Films that contain tellurium: mean nearest-neighbour distance and surface energy

The table lists the mean nearest-neighbour distance and surface energy of 12 films that contain tellurium, calculated with PET-OMAD-S in UPET.

```
crystal            crystal structure    film  mean nearest-neighbour distance (Å)  surface energy (J/m²)
ZnHgTeSe(11-20)                 P3m1   6.4 Å                                2.520                   0.14
Cd2Pb3Te5(100)                  C2/m  12.8 Å                                2.925                   0.35
RuTe2(100)                      Pnnm   5.3 Å                                2.524                   1.52
InCuTe2(010)                    C2/m   8.3 Å                                2.697                   0.44
SnPbTeSe(11-20)                  R3m   8.7 Å                                2.839                   0.30
AuGe2SbTe5(11-20)               P3m1   8.5 Å                                2.746                   0.38
Hg3Te2Se(11-20)                 P3m1   4.5 Å                                2.667                   0.13
NbBiTe4(100)                  Pmn2_1   7.6 Å                                2.714                   0.30
MgHg4Te5(100)                  I-4m2   4.6 Å                                2.746                   0.17
Ca2TeSe(11-20)                  R-3m   4.4 Å                                2.813                   0.59
ZnCdTe2(11-20)                  P3m1  13.3 Å                                2.655                   0.22
KAgTe(100)                    P4/nmm  11.8 Å                                2.971                   0.30
```

Within this set, surface energy and mean nearest-neighbour distance appear unrelated.